Below are density of states near the Fermi level and maximum atomic spin moment of 17 point defects in crystals that contain platinum, calculated with PBEsol using Quantum ESPRESSO.

| crystal | crystal structure | defect | DOS within 0.4 eV of the Fermi level (states/eV per atom) | max. spin moment of an atom (μB) |
|---|---|---|---|---|
| FeNiPt | P3m1 | 11.1% Ga | 0.94 | 2.77 |
| MnFePt6 | P4/mmm | 16.7% Ag | 0.80 | 3.87 |
| FeNiPdPt | Pmmm | 25% Al | 0.93 | 3.07 |
| Ni5Pt2 | R-3m | 20% Fe | 1.26 | 2.77 |
| Co4PdPt3 | Pmmm | 16.7% Al | 1.17 | 1.78 |
| Fe2Ni9Pt | P4/mmm | 11.1% Cu | 1.02 | 2.82 |
| Al3CoPtRu | P4mm | Cu-doped, cell of 24 atoms | 0.40 | 0.55 |
| Fe2Ni3Pt3 | P4mm | 16.7% Au | 0.96 | 3.11 |
| FePt3 | Cu3Au type | Fe vacancy, cell of 31 atoms | 0.93 | 3.30 |
| Co2Pt | CdI2 type | 25% Cu | 0.94 | 1.82 |
| CoNi3PdPt3 | P-4m2 | 8.33% Cu | 1.24 | 2.02 |
| FeNiPt2 | P4/mmm | Fe-on-Pt antisite, cell of 32 atoms | 0.87 | 3.17 |
| CoPt | R-3m | 25% Zn | 1.09 | 1.85 |
| Pt | fcc | Mn-doped, cell of 27 atoms | 1.38 | 3.69 |
| CoCu2Pt3 | P3m1 | 16.7% Ir | 0.82 | 1.92 |
| MnPt | P4/mmm | Zn-doped, cell of 32 atoms | 0.66 | 3.72 |
| Co5PdPt4 | P4/mmm | 12.5% Au | 1.17 | 1.96 |

No clear trend links density of states near the Fermi level to maximum atomic spin moment in this set. At the top of the range in maximum atomic spin moment stands MnFePt6 with 16.7% Ag with 3.87 μB. At the bottom stands Cu-doped Al3CoPtRu with 0.55 μB.